**Basal-plane phonon-limited resistivity at 300 K, basal-plane Drude plasma energy and elastic constant C13 across crystals of the NiAs type**

Below you'll find basal-plane phonon-limited resistivity at 300 K, basal-plane Drude plasma energy and elastic constant C13 for 10 crystals of the NiAs type. These are calculated values. I used the unnamed code with r2SCAN.

\begin{tabular}{lrrr}
\hline
crystal & basal-plane phonon-limited resistivity at 300 K (μΩ cm) & basal-plane Drude plasma energy (eV) & C13 (GPa) \\
\hline
NiSb & 7.7 & 6.6 & 81 \\
AlAg & 9.4 & 7.3 & 65 \\
AuSn & 10.9 & 7.7 & 62 \\
AlRh & 11.3 & 6.0 & 155 \\
PdSb & 14.1 & 6.9 & 83 \\
PtSb & 17.0 & 6.5 & 102 \\
NbN & 19.6 & 2.9 & 164 \\
NiSe & 38.6 & 4.4 & 92 \\
NiS & 54.8 & 3.8 & 104 \\
NbC & 56.6 & 4.1 & 170 \\
\hline
\end{tabular}

- If you sort by basal-plane Drude plasma energy, the elastic constant C13 mostly drops as you go. A higher basal-plane Drude plasma energy tends to mean a lower elastic constant C13.
- It doesn't hold for every pair. AlRh has a basal-plane Drude plasma energy of 6.0 eV and NiSe one of 4.4 eV. Still, the elastic constant C13 of AlRh (155 GPa) is higher than that of NiSe (92 GPa).
- The series NiSb 81 GPa, PdSb 83 GPa, PtSb 102 GPa changes just one element, down a group. The elastic constant C13 goes up each time.